**Point defects in crystals that contain oxygen: distance to the site's neighbours and change in volume per atom**

Below are the distance to the site's neighbours and change in volume per atom of 9 point defects in crystals that contain oxygen, each obtained from a PET-OMat-S calculation in UPET 0.3.1.

```
crystal    crystal structure                                             defect  mean distance to neighbours (Å)  change in volume (%)
RbCeSeO                 Pmm2  12.5% As, +1.2% biaxial strain in the (001) plane                            2.860                 0.232
ZrO2                  rutile                         La-doped, cell of 24 atoms                            2.354                 4.505
HfGeO4                I4_1/a                         Sb-doped, cell of 24 atoms                            2.268                 1.846
GeNi2O4               spinel                         Sb-doped, cell of 28 atoms                            2.266                 5.659
Ag2O3                   Fdd2                                           12.5% In                            2.187                 0.748
LiTi2O4               spinel                         Na-doped, cell of 28 atoms                            2.136                 2.570
Bi2SeO2               I4/mmm                         Cr-doped, cell of 25 atoms                            2.034                -0.935
ZrTiGe2O8               Immm                         Al-doped, cell of 36 atoms                            1.959                -0.120
VO2                 P4_2/mnm                          W-doped, cell of 24 atoms                            1.943                 3.433
```

Range of the change in volume per atom: from -0.935 % for Cr-doped Bi2SeO2 to 5.659 % for Sb-doped GeNi2O4. No trend links the change in volume per atom to the distance to the site's neighbours among the listed crystals.